Using PBE in VASP 6.6.1, we calculated the densities of 10 crystals of two elements, and the results are collected in the table below. The mean atomic mass is given by the formula of each crystal, not by the calculations.

```
crystal   structure  density (g/cm³)  mean atomic mass (u)
Mg5Se2        P-3m1             2.77                 39.92
Be3Se    Cu3Au type             3.67                 26.50
GaC2          Pn-3m             3.48                 31.25
LiH           P-3m1             0.81                  3.97
Al5C3         Im-3m             2.95                 21.37
SmF            Cmmm             6.61                 84.68
Ir2Ru3        P-6m2            16.15                137.53
HfC4         I4/mmm             7.03                 45.31
GaIn           Cmmm             6.47                 92.27
CoRu3    Cu3Au type            11.56                 90.54
```

On the whole, crystals with a higher mean atomic mass also have a higher density, though the rule is not strict. The comparison of Mg5Se2 with Be3Se goes against the trend. With 39.92 u to 26.50 u, Mg5Se2 has the higher mean atomic mass, but with 2.77 g/cm³ to 3.67 g/cm³, its density is the lower of the two.

Heavier atoms do not guarantee a denser crystal. Mg5Se2 has them, yet its volume per atom, 23.92 Å³, is enough larger than that of Be3Se, 11.99 Å³, to leave it the less dense of the two. GaIn and HfC4 break the pattern too: GaIn has the higher mean atomic mass (92.27 u against 45.31 u), yet its density, at 6.47 g/cm³, is lower than that of HfC4 (7.03 g/cm³). One might expect the crystal with heavier atoms to be denser, but GaIn is less dense than HfC4. Its atoms occupy 23.67 Å³ each, against 10.70 Å³, and since density is mass per volume, that difference decides the matter. The density spans the range from 0.81 g/cm³ for LiH to 16.15 g/cm³ for Ir2Ru3.